For each of 7 crystals of two elements the table gives formation energy and density of states near the Fermi level from SCAN calculations run in VASP 6.6.1.

```
crystal	formation energy (eV/atom)	DOS within 0.2 eV of the Fermi level (states/eV per atom)
HfTe (WC type)	-0.71	0.113
TiW4 (R-3m)	-0.11	0.397
W4Mo (R-3m)	0.00	0.442
TaNi (P4/nmm)	-0.23	0.502
ReW4 (R-3m)	0.01	0.582
Ta2Sb (P6_3/mmc)	0.21	0.668
TaPd (CsCl type)	0.01	1.206
```

Ta2Sb has the highest formation energy in the table (0.21 eV/atom), and HfTe has the lowest formation energy (-0.71 eV/atom). A higher formation energy generally goes with a higher density of states near the Fermi level here, though not in every case. Not every pair fits. Although the formation energy of TiW4 is higher than that of TaNi (-0.11 eV/atom, -0.23 eV/atom), its density of states near the Fermi level, 0.397 states/eV per atom, is lower than the 0.502 states/eV per atom of TaNi.